Below are calculated volume per atom and density for 19 crystals of space group C2/m that contain palladium. The values come from EAM calculations run in LAMMPS 22 Jul 2025. No calculation is involved in the mean atomic mass. It is fixed by the formula.

| crystal | volume per atom (Å³) | mean atomic mass (u) | density (g/cm³) |
|---|---|---|---|
| Ni7Pd | 11.5 | 65 | 9.37 |
| Fe3Ni2Pd | 12.0 | 65 | 9.02 |
| Ni5Pd | 11.7 | 67 | 9.49 |
| CoNi2Pd | 12.1 | 71 | 9.68 |
| FeNi4Pd2 | 12.3 | 72 | 9.74 |
| Ni3Pd2 | 12.7 | 78 | 10.16 |
| Co3Pd2 | 12.8 | 78 | 10.09 |
| Ni8Pd3Pt | 12.2 | 82 | 11.14 |
| NiPd | 13.1 | 83 | 10.45 |
| CoPd | 13.2 | 83 | 10.43 |
| FePd3 | 14.0 | 94 | 11.13 |
| CuAgPd2 | 14.7 | 96 | 10.87 |
| Ag2Pd | 16.1 | 107 | 11.04 |
| Pd3Pt2 | 14.7 | 142 | 16.03 |
| Au3Pd | 16.4 | 174 | 17.65 |
| PdPt4 | 14.9 | 177 | 19.72 |
| Au4Pd | 16.5 | 179 | 17.98 |
| AuPd2Pt12 | 15.1 | 183 | 20.16 |
| Au2PdPt12 | 15.3 | 189 | 20.57 |

A higher mean atomic mass mostly goes with a larger volume per atom. PdPt4 and Ag2Pd do not follow this: PdPt4 has the higher mean atomic mass (177 u against 107 u), but its volume per atom is smaller (14.9 Å³ against 16.1 Å³). Splitting the table into the 8 crystals that contain nickel and the rest gives mean volumes per atom of 12.2 Å³ and 14.9 Å³.